Films that contain aluminium: ionisation energy, band gap and electron affinity

Here you will find calculated values of the ionisation energy, band gap and electron affinity for 8 films that contain aluminium. The calculations were done with revPBE in GPAW 26.7.0. The calculations use structures that had first been relaxed with PBE.

```
crystal          crystal structure                    film  ionisation energy (eV)  band gap (eV)  electron affinity (eV)
AlGaInP3(010)                   Cm                   8.0 Å                   5.421           1.50                    3.92
AlCuTe2(110)                 I-42d                   6.5 Å                   4.868           0.40                    4.47
Al4GaAs2P3(100)               Imm2                   5.9 Å                   5.387           0.44                    4.95
AlGaAsN(11-20)                 R3m                   5.3 Å                   4.636           0.57                    4.07
YAlO3(11-20)                     –  11 Å, O at the surface                   6.318           4.09                    2.23
Al2GaAs3(100)                    –  8 Å, As at the surface                   5.178           1.19                    3.99
Al2O3(100)                    C2/m                  11.6 Å                   6.806           4.38                    2.43
AlGa2N3(010)                  Imm2                  19.1 Å                   5.725           2.09                    3.63
```

The band gap and the electron affinity tend to run in opposite directions here: a larger band gap usually comes with a smaller electron affinity. Compare Al4GaAs2P3(100) with AlCuTe2(110). Although Al4GaAs2P3(100) has the larger band gap (0.44 eV, against 0.40 eV for AlCuTe2(110)), its electron affinity of 4.95 eV is larger than the 4.47 eV of AlCuTe2(110). Among the crystals, 5 contain gallium. Their mean electron affinity is 4.11 eV, compared with 3.04 eV for the others.